This section treats 9 point defects in crystals that contain arsenic. The table gives their maximum shift of a host atom and maximum gap near the Fermi level, each computed with r2SCAN in the unnamed plane-wave code.

| crystal | crystal structure | defect | max. shift of a host atom (Å) | max. gap near the Fermi level (eV) |
|---|---|---|---|---|
| Al2In2AsP3 | Pmm2 | In-on-Al antisite (next to 4 P), cell of 32 atoms | 0.149 | 1.7 |
| GaAl3As4 | Amm2 | Ga interstitial, cell of 65 atoms | 0.158 | 1.3 |
| AgHgAsS3 | Cc | Ag vacancy, cell of 35 atoms | 0.577 | 1.2 |
| Ga3AsP2 | Cm | Ga-on-As antisite (site 1 of 2), cell of 36 atoms | 0.106 | 1.1 |
| Tl3AsSe2S | Cm | Tl-on-As antisite, cell of 28 atoms | 0.447 | 0.7 |
| Zn3CdAs8 | C222 | Zn vacancy (site 2 of 2), cell of 23 atoms | 0.125 | 0.7 |
| BeSnAsP | Cc | As vacancy, cell of 31 atoms | 0.429 | 0.6 |
| Ga3Sb2As | Imm2 | F interstitial, cell of 31 atoms | 0.264 | 0.3 |
| Ga2In3As5 | Imm2 | Li interstitial, cell of 31 atoms | 0.102 | 0.3 |

In this table the maximum shift of a host atom and the maximum gap near the Fermi level show no clear relation. The mean maximum shift of a host atom is 0.158 Å among the 4 crystals that contain gallium and 0.345 Å among the others.